### Band gap and effective electron mass in crystals of space group Cc from calculations

This table lists the band gap and effective electron mass of 8 crystals of space group Cc. The values were calculated with LAK in VASP. A relaxation with PBEsol was done first. The calculations here use the resulting structures. The mean atomic mass is not a calculated result. It follows directly from the chemical formula.

```
crystal   mean atomic mass (u)  band gap (eV)  electron mass (mₑ)
SiCO4                    17.35            7.5                0.53
GeCO4                    24.77            5.1                0.58
Ge2SiN4                  32.77            3.4                0.31
Al2InN3                  35.13            2.9                0.28
LiAgCO3                  29.14            2.7                0.63
LiAgCS3                  37.17            1.3                1.97
LiAgSe3C                 60.62            1.1                1.82
GaIn2As3                 87.35            0.8                0.05
```

When the band gap is larger, the mean atomic mass is usually lower. One exception can be seen when Ge2SiN4 is compared with LiAgCO3. Ge2SiN4 has the larger band gap, 3.4 eV against 2.7 eV. But its mean atomic mass is higher, 32.77 u against 29.14 u.